Using LDA in SIESTA 5.4.2, we calculated the mean nearest-neighbour distance and formation energy of 9 crystals of three elements, and the results are listed below.

| crystal | mean nearest-neighbour distance (Å) | formation energy (eV/atom) |
|---|---|---|
| K5Ba2Sb3 (I4/mmm) | 3.513 | −0.6940 |
| PbSO3 (P2_1/m) | 1.760 | −1.6940 |
| In2Cd3O6 (R3m) | 2.141 | −1.6037 |
| Hf2MoSi6 (I4/mmm) | 2.622 | −0.4817 |
| Na2LiF4 (spinel) | 1.967 | −2.5438 |
| CuPbS2 (P4/mmm) | 2.645 | −0.1691 |
| TiMoSi4 (F222) | 2.491 | −0.6315 |
| AlBiO3 (cubic perovskite) | 2.019 | −2.4976 |
| WMo2S6 (P-6m2) | 2.389 | −1.2315 |

- At the top end of the formation energy range sits CuPbS2 with −0.1691 eV/atom, and at the bottom end sits Na2LiF4 with −2.5438 eV/atom.
- Crystals with a higher formation energy tend to have a larger mean nearest-neighbour distance as well, though there are exceptions.
- Counterexample: Hf2MoSi6, formation energy −0.4817 eV/atom, mean nearest-neighbour distance 2.622 Å, against K5Ba2Sb3, formation energy −0.6940 eV/atom, mean nearest-neighbour distance 3.513 Å. The formation energy is higher for Hf2MoSi6, the mean nearest-neighbour distance smaller.
- Splitting the table, the 3 entries that contain oxygen come out at a mean formation energy of −1.9318 eV/atom, compared with −0.9586 eV/atom for the remainder.